### Maximum atomic spin moment and Fermi velocity of crystals of space group F-43m

Below are maximum atomic spin moment and Fermi velocity of 8 crystals of space group F-43m. All values come from r2SCAN calculations in the unnamed plane-wave code.

| crystal | max. spin moment of an atom (μB) | mean Fermi velocity (×10⁵ m/s) |
|---|---|---|
| MnCoPtGe | 3.929 | 7.731 |
| MnCoIrSi | 3.419 | 6.629 |
| Ti2TaW | 0.975 | 4.435 |
| Fe2CoSi | 2.825 | 3.848 |
| Fe2CoGe | 2.856 | 3.667 |
| Fe2CoSn | 2.950 | 3.205 |
| Mn2FeCo | 3.708 | 3.171 |
| Fe2CoPb | 2.994 | 3.089 |

Of the crystals listed, MnCoPtGe has the highest Fermi velocity (7.731 ×10⁵ m/s) and Fe2CoPb the lowest Fermi velocity (3.089 ×10⁵ m/s). In this set, the Fermi velocity does not follow the maximum atomic spin moment in any clear way. The series Fe2CoSi 3.848 ×10⁵ m/s, Fe2CoGe 3.667 ×10⁵ m/s, Fe2CoSn 3.205 ×10⁵ m/s, Fe2CoPb 3.089 ×10⁵ m/s varies one element down a group, and the Fermi velocity goes down with every step. Averaged over the 5 crystals that contain iron, the Fermi velocity is 3.396 ×10⁵ m/s. For the rest it is 6.265 ×10⁵ m/s.